# Calculated maximum zone-centre phonon frequency without LO shift, density, minimum optical phonon frequency and mean nearest-neighbour distance for crystals of space group P3m1

Calculations with r2SCAN in GPAW gave the maximum zone-centre phonon frequency without LO shift, density, minimum optical phonon frequency and mean nearest-neighbour distance listed here. The table holds 9 crystals of space group P3m1.

| crystal | max. phonon at Γ, no LO shift (cm⁻¹) | density (g/cm³) | min. optical phonon at Γ (cm⁻¹) | mean nearest-neighbour distance (Å) |
|---|---|---|---|---|
| Pb2TeSe | 116.63 | 6.43 | 31.4 | 3.0015 |
| SrGaSnH | 1245.99 | 5.20 | 102.9 | 2.1896 |
| SrGaGeH | 1191.93 | 4.97 | 115.5 | 2.1280 |
| CdZnS2 | 328.49 | 4.51 | 53.0 | 2.3827 |
| NaLi5Bi2 | 366.08 | 4.32 | 39.5 | 2.8445 |
| Si4SnC5 | 934.87 | 4.22 | 107.6 | 1.9010 |
| SrGaSiH | 1164.01 | 4.09 | 126.5 | 2.1191 |
| Al2InBP4 | 692.90 | 3.21 | 55.7 | 2.2569 |
| MgSiP2 | 561.57 | 2.22 | 85.9 | 2.2747 |

There is a tendency here. A higher minimum optical phonon frequency mostly means a higher maximum zone-centre phonon frequency without LO shift. Compare SrGaSiH with SrGaSnH. SrGaSiH has the higher minimum optical phonon frequency: 126.5 cm⁻¹ against 102.9 cm⁻¹. Its maximum zone-centre phonon frequency without LO shift is lower, though: 1164.01 cm⁻¹ against 1245.99 cm⁻¹. Now a series with one element going down a group: SrGaSiH 1164.01 cm⁻¹, SrGaGeH 1191.93 cm⁻¹, SrGaSnH 1245.99 cm⁻¹. The maximum zone-centre phonon frequency without LO shift rises at each step.